Computed defect formation energy and maximum shift of a host atom across point defects in crystals that contain tellurium

Table of defect formation energy and maximum shift of a host atom, calculated with LDA in the unnamed plane-wave code, covering 9 point defects in crystals that contain tellurium.

| crystal | crystal structure | defect | defect formation energy (eV) | max. shift of a host atom (Å) |
|---|---|---|---|---|
| Cr2Te3 | R-3 | Cr vacancy (8-fold site), cell of 29 atoms | -0.2 | 0.1 |
| ZnCd3Te4 | P-43m | Cd-on-Zn antisite, cell of 32 atoms | 0.0 | 0.1 |
| Zn2CdHg2Te5 | Cm | Hg-on-Zn antisite (site 2 of 2), cell of 30 atoms | 0.5 | 0.2 |
| Te | P3_121 | H interstitial, cell of 28 atoms | 1.1 | 0.4 |
| TaNbTe2S2 | P-6m2 | Te vacancy, cell of 23 atoms | 1.5 | 0.2 |
| CoPdTe4 | P2/m | Pd vacancy, cell of 23 atoms | 1.7 | 0.2 |
| La7PdRuTe2 | Cm | La vacancy (site 1 of 7), cell of 32 atoms | 1.9 | 0.5 |
| Cd7Te2S5 | R3m | S vacancy (site 2 of 5), cell of 41 atoms | 2.8 | 1.0 |
| Mg3Cd5Te6Se2 | R3m | Cd vacancy (site 5 of 5), cell of 47 atoms | 3.2 | 0.2 |

Range of defect formation energy: from -0.2 eV for the Cr vacancy in Cr2Te3 up to 3.2 eV for the Cd vacancy in Mg3Cd5Te6Se2. In crystals whose defect formation energy is higher, the maximum shift of a host atom is mostly larger. The Cd vacancy in Mg3Cd5Te6Se2 goes against this: its defect formation energy is higher than that of the H interstitial in Te (3.2 eV against 1.1 eV), yet its maximum shift of a host atom of 0.2 Å is smaller than the 0.4 Å of the H interstitial in Te. All defects here are neutral, and their energies are for exchange of atoms with the pure elements.